Crystals of space group Cmmm: calculated volume per atom, bulk modulus and Young's modulus

For 14 crystals of space group Cmmm, the volume per atom, bulk modulus and Young's modulus were calculated with MACE-MPA-0 using MACE 0.3.16, and the values are given below.

| crystal | volume per atom (Å³) | bulk modulus (GPa) | Young's modulus (GPa) |
|---|---|---|---|
| Na5In3O4 | 17.48 | 38 | 68.5 |
| Fe3CoNi2Sn6 | 17.59 | 110 | 144.3 |
| Ni3PdSi8 | 14.27 | 148 | 90.8 |
| MnFePdPt | 14.55 | 157 | 166.8 |
| MnFeNiPt | 13.10 | 156 | 187.0 |
| Ba3ZrHf2O9 | 15.05 | 156 | 232.5 |
| CeNi4Pb | 16.23 | 106 | 105.7 |
| Ba4TiRuO8 | 15.90 | 95 | 121.6 |
| InPO4 | 10.30 | 193 | 261.1 |
| TiTa2NbO8 | 11.77 | 234 | 220.9 |
| Co3Cu | 11.17 | 197 | 236.5 |
| GdCo3Ni2 | 13.86 | 156 | 167.0 |
| HfTiCo4Ge4 | 14.36 | 176 | 164.6 |
| NbW5 | 16.35 | 334 | 345.6 |

Crystals with a higher Young's modulus tend to have a higher bulk modulus as well. This tendency is not followed by MnFeNiPt and HfTiCo4Ge4. Although MnFeNiPt has the higher Young's modulus (187.0 GPa, compared with 164.6 GPa for HfTiCo4Ge4), its bulk modulus of 156 GPa is lower than the 176 GPa of HfTiCo4Ge4. Of all entries, NbW5 has the highest bulk modulus, at 334 GPa, while Na5In3O4 has the lowest, at 38 GPa.